## Point defects in crystals that contain ruthenium: density of states near the Fermi level and maximum atomic spin moment

In this exercise we work with 12 point defects in crystals that contain ruthenium, whose density of states near the Fermi level and maximum atomic spin moment were computed at the r2SCAN level in the unnamed code. These values were computed on structures relaxed beforehand with PBE.

| crystal | crystal structure | defect | DOS within 0.4 eV of the Fermi level (states/eV per atom) | max. spin moment of an atom (μB) |
|---|---|---|---|---|
| Pd3Ru3Re2 | C2/m | Fe-doped, cell of 32 atoms | 1.02 | 3.09 |
| CoIrRu2 | P3m1 | 16.7% Au | 0.99 | 2.09 |
| NiRu3 | P-6m2 | Mn-doped, +1% biaxial strain in the (0001) plane, cell of 36 atoms | 0.97 | 3.54 |
| Au4Ru | R-3m | 25% Pt, +1.5% biaxial strain in the (0001) plane | 0.53 | 1.70 |
| GdPdRuSi2 | I-4m2 | Si-on-Pd antisite, cell of 25 atoms | 0.46 | 7.08 |
| VIr2RuO8 | Cmm2 | O vacancy (site 3 of 4), cell of 23 atoms | 0.44 | 0.90 |
| Sr3VRuO7 | I4mm | V interstitial, cell of 25 atoms | 0.38 | 1.65 |
| Co3RuSi3Ge | R3 | Fe-doped, cell of 32 atoms | 0.38 | 1.16 |
| BaSrRu2O6 | Imm2 | O vacancy (site 1 of 3), cell of 29 atoms | 0.30 | 1.53 |
| TiRuO4 | Cmmm | In-doped, cell of 24 atoms | 0.25 | 1.27 |
| TaAlRu2 | P4/mmm | Mo-doped, cell of 32 atoms | 0.25 | 0.95 |
| Sr2HfRuO6 | C2/m | La-doped, cell of 40 atoms | 0.25 | 1.05 |

The 5 crystals that contain oxygen have a mean density of states near the Fermi level of 0.32 states/eV per atom. The others average 0.66 states/eV per atom. If the rows are compared pairwise, the one with the larger maximum atomic spin moment usually also has the higher density of states near the Fermi level. Against the tendency, In-doped TiRuO4 combines a larger maximum atomic spin moment than the O vacancy in VIr2RuO8 (1.27 μB against 0.90 μB) with a density of states near the Fermi level that is lower (0.25 states/eV per atom against 0.44 states/eV per atom). Likewise, compare the Si-on-Pd antisite in GdPdRuSi2 with CoIrRu2 with 16.7% Au. The maximum atomic spin moment of the Si-on-Pd antisite in GdPdRuSi2 is larger (7.08 μB versus 2.09 μB), and still its density of states near the Fermi level of 0.46 states/eV per atom is lower than that of CoIrRu2 with 16.7% Au, which is 0.99 states/eV per atom.